All values in the table are calculated results: the elastic constant C33, elastic constant C12, formation energy and elastic constant C13 of 6 crystals of space group P-6m2, obtained with optB88-vdW in CP2K 2026.2.

```
crystal   C33 (GPa)  C12 (GPa)  formation energy (eV/atom)  C13 (GPa)
NbMoN2       695.58        168                       -0.92     193.40
HfVN2        593.63        168                       -1.49     143.36
NbWMo2S8      61.43         63                       -1.15      12.45
ReWSe2S2      50.36         22                       -0.54      21.53
GaInSe2       46.19         21                       -0.55      10.62
InSe          31.34         21                       -0.53      13.17
```

The 3 crystals that contain selenium have a mean elastic constant C12 of 21 GPa, compared with 133 GPa for the others. Most of the time, the crystals whose elastic constant C12 is higher are also the ones whose elastic constant C33 is higher.